Below are calculated elastic constant C44, minimum optical phonon frequency and lattice parameter a for 12 crystals of space group R3m. Method: PBE+D3(BJ), program: CP2K.

| crystal | C44 (GPa) | min. optical phonon at Γ (cm⁻¹) | a (Å) |
|---|---|---|---|
| AlBSbN | 40.8 | 85.07 | 3.4107 |
| AlBSbAs | 45.7 | 77.95 | 3.8344 |
| GaBSbAs | 46.7 | 64.63 | 3.8601 |
| Al5As3P2 | 38.9 | 54.94 | 3.9510 |
| BiSbSe3 | 31.6 | 52.16 | 4.1031 |
| InBSbAs | 33.2 | 51.89 | 3.9947 |
| BiSbTe3 | 36.9 | 49.67 | 4.3502 |
| CdSnSbP | 10.7 | 40.16 | 4.3910 |
| InAlSb2 | 21.5 | 36.09 | 4.4935 |
| Cd2PCl | 4.6 | 30.99 | 4.3300 |
| Ga2In2Sb3As | 22.3 | 30.70 | 4.4194 |
| InAuSb2 | 0.7 | 20.58 | 4.5008 |

GaBSbAs has the highest elastic constant C44 in the table at 46.7 GPa, and InAuSb2 the lowest at 0.7 GPa. On the whole, minimum optical phonon frequency goes up with elastic constant C44: where the elastic constant C44 is higher, the minimum optical phonon frequency tends to be higher too. Compare GaBSbAs and AlBSbN: GaBSbAs has an elastic constant C44 of 46.7 GPa and AlBSbN one of 40.8 GPa, so GaBSbAs has the higher elastic constant C44. Its minimum optical phonon frequency is lower, though: 64.63 cm⁻¹ for GaBSbAs, 85.07 cm⁻¹ for AlBSbN. Averaged over the 4 crystals that contain boron, the elastic constant C44 is 41.6 GPa. For the rest it is 20.9 GPa. Here one element moves down its group (AlBSbAs 45.7 GPa, GaBSbAs 46.7 GPa, InBSbAs 33.2 GPa), and the elastic constant C44 changes direction along the way.